### Results for crystals of space group R3m: basal-plane lattice thermal conductivity at 300 K and mean nearest-neighbour distance

We calculate the basal-plane lattice thermal conductivity at 300 K and mean nearest-neighbour distance of 13 crystals of space group R3m with r2SCAN, using the unnamed plane-wave code, and collect the values in the table below.

```
crystal	basal-plane lattice thermal conductivity at 300 K (W/(m K))	mean nearest-neighbour distance (Å)
Mg2Cd3Te5	6.0	2.82
GaIn6Sb7	11.6	2.80
Mg2ZnCd2Te5	5.2	2.76
Cd4HgTe3Se2	1.9	2.73
AlGa3InSb5	18.3	2.67
AlGa4As5	39.0	2.45
Al7Sb2As2P3	34.7	2.45
Si3Ge4Pb	16.0	2.43
Ga3In2As2P3	22.9	2.43
AlIn4N5	54.5	2.07
Ga2In5N7	52.9	2.07
InGaZnO4	25.0	1.98
Ge2SiN4	43.6	1.86
```

The mean nearest-neighbour distance ranges from 1.86 Å for Ge2SiN4 to 2.82 Å for Mg2Cd3Te5. Crystals with a larger mean nearest-neighbour distance mostly have a lower basal-plane lattice thermal conductivity at 300 K. Counter to this tendency, the basal-plane lattice thermal conductivity at 300 K of Mg2Cd3Te5 (6.0 W/(m K)) is higher than that of Cd4HgTe3Se2 (1.9 W/(m K)), even though the mean nearest-neighbour distance of Mg2Cd3Te5 is larger (2.82 Å vs 2.73 Å). AlGa4As5 and Si3Ge4Pb also depart from the tendency: AlGa4As5 has the larger mean nearest-neighbour distance (2.45 Å against 2.43 Å), yet its basal-plane lattice thermal conductivity at 300 K is higher (39.0 W/(m K) against 16.0 W/(m K)).